Table of electron affinity, ionisation energy and minimum direct gap for films with (0001) faces

The electron affinity, ionisation energy and minimum direct gap of 9 films with (0001) faces were calculated with PBEsol, using GPAW, and are collected in the table.

| crystal | crystal structure | film | electron affinity (eV) | ionisation energy (eV) | minimum direct gap (eV) |
|---|---|---|---|---|---|
| Si4F(0001) | – | 13 Å, H-capped, F at the surface | 5.9 | 6.366 | 1.1 |
| SiO2(0001) | P3_221 | 5.4 Å | 4.8 | 8.294 | 3.6 |
| Sn(0001) | P6_3/mmc | 7.5 Å, H-capped | 4.4 | 4.667 | 0.3 |
| Si2SO3(0001) | – | 7 Å, S at the surface | 4.3 | 7.145 | 2.9 |
| Si4H(0001) | – | 13 Å, H-capped, H at the surface | 3.9 | 4.495 | 1.3 |
| SiGe(0001) | P-6m2 | 19.3 Å, H-capped | 3.8 | 4.274 | 0.6 |
| Na3Bi(0001) | P6_3/mmc | 4.8 Å | 2.6 | 2.785 | 0.2 |
| Al8In2O15(0001) | – | 11 Å, In at the surface | 2.5 | 4.598 | 2.1 |
| Bi2O3(0001) | R-3c | 4.6 Å | 2.5 | 4.278 | 1.8 |

The extremes of minimum direct gap are SiO2(0001) with 3.6 eV and Na3Bi(0001) with 0.2 eV. Crystals with a larger minimum direct gap mostly have a higher ionisation energy as well. Compare Bi2O3(0001) with Sn(0001): the minimum direct gap is 1.8 eV and 0.3 eV respectively, so Bi2O3(0001) has the larger minimum direct gap, yet its ionisation energy is lower (4.278 eV against 4.667 eV). Averaged over the 4 crystals that contain oxygen, the minimum direct gap is 2.6 eV, against 0.7 eV for the rest.